**Crystals of three elements and their calculated band gaps**

The following table holds calculated values. It gives the band gaps for 18 crystals of three elements. The calculations used HSE12 in VASP. All structures had already been relaxed with r2SCAN. This is a different method from the one used for the values. The mean atomic mass is fixed by the composition. It was not calculated.

\begin{tabular}{lrrr}
\hline
crystal & structure & band gap (eV) & mean atomic mass (u) \\
\hline
Si7GeC8 & F-43m & 2.6 & 22.8 \\
Si7SnC8 & F-43m & 2.5 & 25.7 \\
SrMgC4 & Cmmm & 3.7 & 26.7 \\
V2MoO8 & Cmm2 & 2.6 & 29.6 \\
KNbO3 & cubic perovskite & 3.2 & 36.0 \\
Ga2BP3 & I-4m2 & 1.7 & 40.5 \\
BaBe2P2 & I4/mmm & 1.1 & 43.5 \\
SrPd2O6 & P-31m & 0.0 & 44.1 \\
ScTa3O9 & Pnma & 4.6 & 56.3 \\
YTa3O9 & Pnma & 4.7 & 59.7 \\
MgBi2O6 & P-42\_1m & 0.3 & 59.8 \\
ZrHf3O8 & P2/m & 5.9 & 62.9 \\
LaTa3O9 & Pnma & 4.7 & 63.5 \\
ZrHf3S8 & P2/m & 1.6 & 73.6 \\
KNbSe3 & cubic perovskite & 0.0 & 73.8 \\
KIrS2 & P-3m1 & 2.8 & 73.9 \\
ZrRuTe & half-Heusler & 2.0 & 106.6 \\
Bi3As5Te6 & Pm & 0.0 & 126.2 \\
\hline
\end{tabular}

Knowing the band gap of a crystal here says little about its mean atomic mass. Consider the 3 crystals that contain tantalum. Their band gap has a mean of 4.7 eV. The other crystals have a mean band gap of 2.0 eV.